For this exercise, the density and net spin moment per atom of 13 crystals that contain cobalt were calculated with PBEsol, using GPAW 26.7.0, and collected in the table below.

```
crystal             density (g/cm³)  net moment per atom (μB)
TaCo (WC type)                14.09                     0.380
Ta4Co7Ge6 (Im-3m)             11.67                     0.257
Mn2CoAuGe2 (P-6m2)            10.26                     1.058
CoCuAg (Imm2)                  9.84                     0.539
CoCu (CsCl type)               9.29                     0.728
Co4NiGe (P-6m2)                9.26                     0.859
Co2Ag (I4/mcm)                 9.01                     1.165
Mn3GaCo3Sn (P4mm)              8.88                     1.308
GaFeCo2 (Cmmm)                 8.86                     1.259
CrFeCoAg (F-43m)               8.65                     1.798
CoCu2PbSe4 (I-42m)             6.56                     0.247
Al4CoNi2Ag (Pmmm)              6.42                     0.056
CoSi (Pnma)                    6.35                     0.086
```

Of all entries, TaCo had the highest density (14.09 g/cm³) and CoSi the lowest density (6.35 g/cm³). We found no clear connection between density and net spin moment per atom among these crystals.